Band gaps across crystals that contain tin

Here we turn to 7 crystals that contain tin. Their band gaps, as calculated with PBE+D3(BJ) in Quantum ESPRESSO 7.5, are listed in the table that follows. We should add that the mean atomic mass does not come from the calculations, since it is fixed by the chemical formula alone.

| crystal | structure | mean atomic mass (u) | band gap (eV) |
|---|---|---|---|
| Sn4SeS7 | Cm | 64.9 | 1.056 |
| MgSn2O3 | C2/m | 51.6 | 0.745 |
| Sn4Se5S3 | Cm | 80.5 | 0.600 |
| GeSnBi4Te8 | Cm | 146.3 | 0.199 |
| Ga2CdSnO6 | P-3m1 | 46.7 | 0.000 |
| Al2SnPbO6 | P-3m1 | 47.6 | 0.000 |
| Sn4TeSe3S4 | P3m1 | 80.6 | 0.000 |

Setting the mean atomic mass beside the band gap, we see no recognizable trend in the values of this table. With PBE+D3(BJ), the calculated band gaps are usually smaller than those obtained in measurements.